Calculated volume per atom and density of states near the Fermi level for crystals that contain titanium

SIESTA was used with PBEsol to calculate volume per atom and density of states near the Fermi level. The calculations cover 11 crystals that contain titanium. The table below gives the results. The chemical formula alone gives the mean atomic mass. It is listed for reference, not as a calculated result.

```
crystal     structure  volume per atom (Å³)  mean atomic mass (u)  DOS within 0.2 eV of the Fermi level (states/eV per atom)
TiSi        CsCl type                  14.8                    38                                                        1.6
Ti2Ga        P6_3/mmc                  15.7                    55                                                        1.2
TiCuSb       P6_3/mmc                  16.6                    78                                                        1.2
Ti2In3Au3        Amm2                  18.4                   129                                                        0.7
TiAl2CoNi2       Amm2                  12.1                    46                                                        0.6
TiWSi            P3m1                  15.7                    87                                                        0.6
HfTiN          Pmn2_1                  13.6                    80                                                        0.5
ZrTi3Si4           Pm                  15.3                    43                                                        0.3
TiAlN2         P4/mmm                   9.0                    26                                                        0.3
Ti4C3N           R-3m                   9.8                    30                                                        0.2
HfTiC2           Pmmn                  11.2                    63                                                        0.1
```

The volume per atom and the density of states near the Fermi level mostly rise together. Where the volume per atom is larger, the density of states near the Fermi level is usually higher too. Ti2In3Au3 and TiSi are an example of an exception. Although the volume per atom of Ti2In3Au3 is larger, at 18.4 Å³ against 14.8 Å³, its density of states near the Fermi level is lower, at 0.7 states/eV per atom against 1.6 states/eV per atom.